We calculated the longitudinal speed of sound, bulk modulus and shear modulus of 19 crystals of space group Cmmm that contain silicon with PET-OMAD-S, using UPET 0.3.1. The results are given in the table.

| crystal | longitudinal speed of sound (km/s) | bulk modulus (GPa) | shear modulus (GPa) |
|---|---|---|---|
| TiSi3O8 | 10.81 | 266.6 | 172.7 |
| VWSi4 | 7.34 | 195.9 | 151.9 |
| WMoSi2Ge2 | 6.44 | 194.6 | 147.9 |
| Si2GeSnO8 | 8.82 | 245.5 | 142.9 |
| HfSi2SnO8 | 7.93 | 243.6 | 131.1 |
| ZrSiO4 | 9.11 | 243.6 | 125.0 |
| Si2SnPbO8 | 7.26 | 218.0 | 105.3 |
| ZrHfCo4Si4 | 6.43 | 185.3 | 104.8 |
| ScHfCo4Si4 | 6.52 | 176.3 | 99.0 |
| LuYOs4Si4 | 4.78 | 165.2 | 75.6 |
| TaSi | 4.99 | 188.5 | 69.1 |
| ZrHfNi4Si4 | 5.80 | 171.6 | 65.2 |
| Ti4Al3Si | 7.06 | 117.1 | 64.9 |
| ScHfNi4Si4 | 5.91 | 162.3 | 63.8 |
| SrCaCu4Si4 | 5.77 | 88.0 | 59.8 |
| Pt6Si2Ge | 4.31 | 208.6 | 56.7 |
| TiSi | 6.70 | 134.1 | 50.1 |
| Hf4TiTaNb2Si8 | 4.88 | 144.8 | 46.0 |
| BaHfInSi2 | 3.56 | 58.6 | 21.6 |

- The longitudinal speed of sound ranges from 3.56 km/s for BaHfInSi2 to 10.81 km/s for TiSi3O8.
- Where the longitudinal speed of sound is higher, the shear modulus is usually higher too.
- TiSi and LuYOs4Si4 go against this tendency. The longitudinal speed of sound of TiSi is higher (6.70 km/s against 4.78 km/s), yet its shear modulus is lower (50.1 GPa against 75.6 GPa).
- Si2SnPbO8 and WMoSi2Ge2 likewise depart from the trend. Of the two, Si2SnPbO8 has the higher longitudinal speed of sound (7.26 km/s and 6.44 km/s). The shear modulus of Si2SnPbO8 (105.3 GPa) is nonetheless lower than that of WMoSi2Ge2 (147.9 GPa).
- The mean longitudinal speed of sound is 8.79 km/s over the 5 crystals that contain oxygen and 5.75 km/s over the remaining ones.